# Results for films that contain oxygen: band gap and surface energy

The values in the table come from PBEsol calculations in GPAW and give the band gap and surface energy of 12 films that contain oxygen.

```
crystal           crystal structure    film  band gap (eV)  surface energy (J/m²)
Al2Si2O7(001)                  C2/c   4.4 Å            3.8                   1.54
Sn2PbO3(010)                 P2_1/m   5.9 Å            0.9                   0.49
WO2(001)                   P4_2/mnm   6.7 Å            0.0                   1.87
ZrHfO4(100)                    Pmmn   3.6 Å            3.6                   1.00
SiGeAs2O(010)                    Cc   9.5 Å            0.0                   0.57
NaCoO2(11-20)                  R-3m   7.2 Å            0.0                   1.81
ZnO(110)                  rock salt   4.5 Å            0.0                   1.79
Lu2O3(0001)                   P-3m1  11.4 Å            3.5                   0.88
SnO2(100)                    rutile   9.5 Å            1.7                   1.30
IrMoO5(110)                    Amm2   4.1 Å            0.0                   0.78
ZrO2(100)                  P4_2/nmc   9.0 Å            3.0                   1.53
Sc2GaInO6(10-10)              P-3m1   5.8 Å            1.4                   1.09
```

In this table, the surface energy does not follow the band gap in any clear way.